## Computed outward shift of the neighbours and maximum shift of a host atom for a set of point defects in crystals that contain germanium

Calculated values (MACE-MPA-0, MACE) of the outward shift of the neighbours and maximum shift of a host atom for 21 point defects in crystals that contain germanium follow.

<table>
<tr><th>crystal</th><th>crystal structure</th><th>defect</th><th>mean outward shift of neighbours (Å)</th><th>max. shift of a host atom (Å)</th></tr>
<tr><td>Si4Ge3Sn3</td><td>R3m</td><td>Sn vacancy (next to 3 Ge and 1 Si), cell of 29 atoms</td><td>-0.492</td><td>0.6</td></tr>
<tr><td>Si15Ge</td><td>P3m1</td><td>Si vacancy (site 12 of 15), cell of 47 atoms</td><td>-0.326</td><td>0.3</td></tr>
<tr><td>Si3Ge2</td><td>Cm</td><td>Si vacancy (site 1 of 6), cell of 29 atoms</td><td>-0.304</td><td>0.4</td></tr>
<tr><td>SiGeO4</td><td>P1</td><td>O vacancy (site 8 of 8), cell of 23 atoms</td><td>-0.198</td><td>0.6</td></tr>
<tr><td>GeSiC2</td><td>P3m1</td><td>C-on-Si antisite (site 2 of 2), cell of 32 atoms</td><td>-0.188</td><td>0.2</td></tr>
<tr><td>Si14GeSn</td><td>P-4m2</td><td>Si-on-Sn antisite, cell of 64 atoms</td><td>-0.175</td><td>0.2</td></tr>
<tr><td>Si2GeSn</td><td>Pmm2</td><td>Ge-on-Sn antisite, −2.4% biaxial strain in the (001) plane, cell of 32 atoms</td><td>-0.139</td><td>0.1</td></tr>
<tr><td>Ge7C</td><td>P-43m</td><td>C vacancy, cell of 31 atoms</td><td>-0.080</td><td>0.1</td></tr>
<tr><td>Si2GeN4</td><td>Cc</td><td>N vacancy (site 1 of 4), cell of 27 atoms</td><td>-0.067</td><td>0.3</td></tr>
<tr><td>Si2Ge2Sn</td><td>Cm</td><td>Si-on-Ge antisite (next to 3 Si and 1 Sn), cell of 30 atoms</td><td>-0.040</td><td>0.0</td></tr>
<tr><td>MoSiGe</td><td>I4mm</td><td>Mo vacancy, cell of 26 atoms</td><td>0.008</td><td>0.1</td></tr>
<tr><td>SiGe</td><td>C2/c</td><td>Ge-on-Si antisite, cell of 32 atoms</td><td>0.043</td><td>0.1</td></tr>
<tr><td>GeSb4Te7</td><td>P-3m1</td><td>Te vacancy (site 3 of 4), cell of 35 atoms</td><td>0.069</td><td>0.2</td></tr>
<tr><td>Al2Ga2GeO8</td><td>Cm</td><td>Ga vacancy (4-fold site), cell of 25 atoms</td><td>0.072</td><td>0.1</td></tr>
<tr><td>Ge3SnO8</td><td>Cmmm</td><td>Sn-on-Ge antisite (site 1 of 2), cell of 24 atoms</td><td>0.105</td><td>0.1</td></tr>
<tr><td>Zn2SiGeN4</td><td>Pc</td><td>Ge-on-Zn antisite (site 1 of 2), cell of 32 atoms</td><td>0.108</td><td>0.2</td></tr>
<tr><td>Si8GeSn3</td><td>Cm</td><td>Sn-on-Si antisite (site 4 of 8), cell of 36 atoms</td><td>0.158</td><td>0.2</td></tr>
<tr><td>Si5Ge2Sn</td><td>R3m</td><td>Sn-on-Si antisite (site 1 of 5), cell of 32 atoms</td><td>0.169</td><td>0.2</td></tr>
<tr><td>Si5GeN8</td><td>I-4</td><td>Si vacancy (site 2 of 2), cell of 55 atoms</td><td>0.280</td><td>0.3</td></tr>
<tr><td>Ge3C</td><td>P-6m2</td><td>C vacancy, cell of 31 atoms</td><td>0.349</td><td>0.6</td></tr>
<tr><td>Si2GeSn3N8</td><td>Pm</td><td>Si vacancy (site 1 of 2), cell of 27 atoms</td><td>0.491</td><td>1.1</td></tr>
</table>

Outward shift of the neighbours ranges from -0.492 Å for the Sn vacancy in Si4Ge3Sn3 to 0.491 Å for the Si vacancy in Si2GeSn3N8. No clear link between maximum shift of a host atom and outward shift of the neighbours appears here. The mean outward shift of the neighbours is 0.203 Å among the 4 crystals that contain nitrogen and -0.057 Å among the rest.